# Electron affinity, minimum direct gap and ionisation energy of films with (110) faces

This brief covers 12 films with (110) faces. For each, it gives electron affinity, minimum direct gap and ionisation energy. The values come from HSE06 calculations run in VASP. The structures were relaxed beforehand with r2SCAN.

| crystal | crystal structure | film | electron affinity (eV) | minimum direct gap (eV) | ionisation energy (eV) |
|---|---|---|---|---|---|
| NbN(110) | I4_1md | 6.1 Å | 2.437 | 0.69 | 3.13 |
| ScNiSb(110) | half-Heusler | 10.7 Å | 3.652 | 0.44 | 3.97 |
| ScN(110) | zinc blende | 5.1 Å | 2.018 | 2.36 | 4.00 |
| Mg2C(110) | antifluorite | 15.3 Å | 3.001 | 1.32 | 4.32 |
| TiRhAs(110) | half-Heusler | 4.1 Å | 3.480 | 1.07 | 4.43 |
| PbSe(110) | rock salt | 11.0 Å | 4.209 | 0.67 | 4.80 |
| GaSb(110) | zinc blende | 6.6 Å | 4.311 | 1.13 | 4.98 |
| GaN(110) | rock salt | 7.5 Å | 4.807 | 0.46 | 5.05 |
| CuI(110) | zinc blende | 8.4 Å | 2.563 | 3.05 | 5.61 |
| Cs2PtH3F3(110) | Fmm2 | 9.3 Å | 2.424 | 3.92 | 6.34 |
| InAgSe2(110) | I-42d | 4.3 Å | 3.698 | 2.89 | 6.52 |
| TiO2(110) | I4_1/amd | 5.3 Å | 3.825 | 4.42 | 8.24 |

The minimum direct gap and the ionisation energy tend to rise together. Crystals with a larger minimum direct gap mostly have a higher ionisation energy. Compare ScN(110) with GaN(110). The minimum direct gap of ScN(110) is larger, at 2.36 eV against 0.46 eV. The ionisation energy of ScN(110) is lower, at 4.00 eV against 5.05 eV. This breaks the trend. At the top of the minimum direct gap range is TiO2(110), with 4.42 eV. At the bottom is ScNiSb(110), with 0.44 eV.